# Comparison of crystals that contain cobalt by calculated volume per atom, density and maximum atomic spin moment

Listed below are the volume per atom, density and maximum atomic spin moment of 16 crystals that contain cobalt, as calculated with PBEsol in SIESTA. Unlike the other quantities, the mean atomic mass was not calculated but derived from the formula.

```
crystal,structure,volume per atom (Å³),mean atomic mass (u),density (g/cm³),max. spin moment of an atom (μB)
Cr2CoO4,spinel,10.160,32,5.3,2.782
MnCoO2,P-3m1,8.745,36,6.9,2.026
CoO,R-3m,8.790,37,7.1,2.314
Mn3Co3SO5,P31m,10.363,38,6.1,3.700
Fe2CoNi,Pmmm,10.815,57,8.8,2.526
MnFeCo3Ni3,R-3m,10.614,58,9.1,2.790
TiCoCu2,Pmmm,11.822,58,8.2,0.428
Co2Cu,CdI2 type,10.753,60,9.3,1.586
InFeCo2,Heusler,12.824,72,9.3,2.866
ScCoSn,Fmmm,17.224,74,7.2,0.001
Co2Pd,I4/mmm,11.930,75,10.4,1.719
Ba2CoHgO4,P4/mmm,17.045,75,7.3,1.683
Fe2Co3Pd3,P4mm,12.330,76,10.2,2.953
Co2RhRu,Cmmm,11.870,80,11.3,0.906
Co2Pd5Pt,Pm,13.736,106,12.8,2.032
Fe2Co3Pt3,P4mm,12.552,109,14.4,2.899
```

Values of the maximum atomic spin moment range from 0.001 μB for ScCoSn to 3.700 μB for Mn3Co3SO5. Within this set, the maximum atomic spin moment cannot be inferred from the volume per atom, as no clear trend connects the two. For ScCoSn and Ba2CoHgO4, the volume per atom is almost identical (17.224 Å³ against 17.045 Å³), whereas the maximum atomic spin moment differs clearly (0.001 μB against 1.683 μB). A mean maximum atomic spin moment of 2.807 μB is obtained for the 5 crystals that contain iron, and one of 1.743 μB for the rest.